For 16 crystals that contain molybdenum, the bulk modulus and Young's modulus were calculated with MACE-MPA-0, using MACE 0.3.16. The results are gathered in the table below.

```
crystal,bulk modulus (GPa),Young's modulus (GPa)
Au3Pt3WMo (I4mm),195.80,127
MoSnS4 (Imma),34.38,54
TaMo (CsCl type),271.13,212
CrW2MoC4 (Pmm2),382.93,479
Al5CuWMo (P4/mmm),172.34,201
TaRhWMo (F-43m),291.43,155
MoP2 (Pa-3),120.71,36
TiMoSiC (P6_3mc),165.96,241
Fe2Mo2N (P4/mmm),205.16,233
ReWMoO9 (P2/m),157.39,233
Cr5Mo3 (P4/mmm),280.10,278
NbWMo3 (Fmm2),302.42,288
TiCo2Mo (Cmmm),201.81,168
ReW6Mo (Pmmm),307.35,247
HfMoGe (I4mm),175.51,183
TaWMo2C4 (P3m1),390.20,402
```

The Young's modulus ranges from 36 GPa for MoP2 to 479 GPa for CrW2MoC4. Crystals with a higher bulk modulus tend to have a higher Young's modulus as well. We should not read too much into this tendency. For TaRhWMo the bulk modulus is 291.43 GPa and for TiMoSiC it is 165.96 GPa, so TaRhWMo has the higher bulk modulus. Its Young's modulus, however, is lower, at 155 GPa against 241 GPa. Among the crystals, 3 contain carbon. Their mean Young's modulus is 374 GPa, against 186 GPa for the other crystals.